Listed below are 8 point defects in crystals that contain sulfur with their density of states near the Fermi level and defect formation energy. The values were calculated in VASP 6.6.1 at the r2SCAN level.

```json
[
  {"crystal": "Ni3S4", "crystal structure": "Fd-3m", "defect": "Ni-on-S antisite, cell of 28 atoms", "DOS within 0.4 eV of the Fermi level (states/eV per atom)": 0.5, "defect formation energy (eV)": 1.27},
  {"crystal": "NiSbS", "crystal structure": "P2_13", "defect": "S vacancy, cell of 23 atoms", "DOS within 0.4 eV of the Fermi level (states/eV per atom)": 0.5, "defect formation energy (eV)": 2.03},
  {"crystal": "ReMoTe2S2", "crystal structure": "Imm2", "defect": "S-on-Mo antisite, cell of 24 atoms", "DOS within 0.4 eV of the Fermi level (states/eV per atom)": 0.4, "defect formation energy (eV)": 3.46},
  {"crystal": "SnSb2Te2S2", "crystal structure": "R-3m", "defect": "Te vacancy, cell of 27 atoms", "DOS within 0.4 eV of the Fermi level (states/eV per atom)": 0.4, "defect formation energy (eV)": -0.25},
  {"crystal": "NbW2S6", "crystal structure": "–", "defect": "S vacancy (next to 1 Nb and 2 W), sheet, cell of 26 atoms", "DOS within 0.4 eV of the Fermi level (states/eV per atom)": 0.2, "defect formation energy (eV)": 3.15},
  {"crystal": "Nb2PdSe3S3", "crystal structure": "–", "defect": "Nb vacancy (next to 4 S and 3 Se), sheet, cell of 26 atoms", "DOS within 0.4 eV of the Fermi level (states/eV per atom)": 0.2, "defect formation energy (eV)": 5.93},
  {"crystal": "Ag3AsS4", "crystal structure": "P-43m", "defect": "Ag interstitial, cell of 33 atoms", "DOS within 0.4 eV of the Fermi level (states/eV per atom)": 0.1, "defect formation energy (eV)": 0.77},
  {"crystal": "CuAsS", "crystal structure": "Pnma", "defect": "S interstitial, cell of 25 atoms", "DOS within 0.4 eV of the Fermi level (states/eV per atom)": 0.1, "defect formation energy (eV)": 1.51}
]
```

The defect formation energies did not follow the densities of states near the Fermi level in any clear way.

The defects were neutral, and their energies were for atoms exchanged with the pure elements.